# Calculated values of surface energy and work function across films with (001) faces that contain nickel

For 10 films with (001) faces that contain nickel, the table reports the surface energy and work function. All entries come from PBE calculations that we run in SIESTA.

```
crystal	crystal structure	film	surface energy (J/m²)	work function (eV)
Ni(001)	fcc	3.5 Å	2.508	4.79
FeNi(001)	P2/m	14.4 Å	2.261	4.67
CoNi2Si6(001)	Immm	17.1 Å	1.368	4.65
NiH(001)	rock salt	7.4 Å	1.425	4.62
NiPdSi2(001)	P2_1/m	17.8 Å	1.777	4.49
CoNiSiGe(001)	P2_1	4.6 Å	1.251	4.38
NiSi(001)	Pnma	11.3 Å	2.050	4.33
NiCu4(001)	C2/m	5.4 Å	1.931	4.32
Al4Ni(001)	I4/m	5.8 Å	1.118	4.27
BaNi2As2(001)	C2/m	7.9 Å	0.730	3.85
```

The table spans surface energy values between 0.730 J/m², for BaNi2As2(001), and 2.508 J/m², for Ni(001). A higher surface energy mostly goes with a larger work function in this set. Compared with CoNi2Si6(001), NiSi(001) has a higher surface energy (2.050 J/m² against 1.368 J/m²), yet a smaller work function (4.33 eV against 4.65 eV), contrary to the trend.